This entry records band gaps of 17 crystals that contain zirconium. The values were calculated with HSE06@PBE, using GPAW 26.7.0. The structures used here came from an earlier relaxation with PBE. The mean atomic mass was not calculated but followed from the formula.

```
crystal,structure,mean atomic mass (u),band gap (eV)
ZrO2,P4_2/nmc,41,6.1
SrZrO3,Pnma,45,5.6
Sr2ZrHfO6,C2/m,54,5.6
RbLaZr2O6,Amm2,50,5.2
ZrSi3O8,C2/m,25,5.1
Y4ZrHf3O14,R-3m,55,4.9
BaZr2PbO6,Pmm2,62,4.8
KYZr2O6,P4/mmm,41,4.6
ZrSi2N4,I-42d,29,4.2
Zr3Si3N8,R3,34,3.8
MgZrO3,I4/mcm,33,3.5
Zr2HfPb3O9,P4/mmm,75,3.4
Zr2SiGeO8,Cmmm,34,3.1
Zr3Si3N8,Imm2,34,2.2
ZrS2,P4_2/nmc,52,1.9
ZrC,P6_3mc,52,1.2
K2ZrWCl6,P-3m1,57,0.8
```

In this set, mean atomic mass and band gap appeared unrelated. The largest band gap was found for ZrO2, at 6.1 eV. The smallest band gap was that of K2ZrWCl6, at 0.8 eV.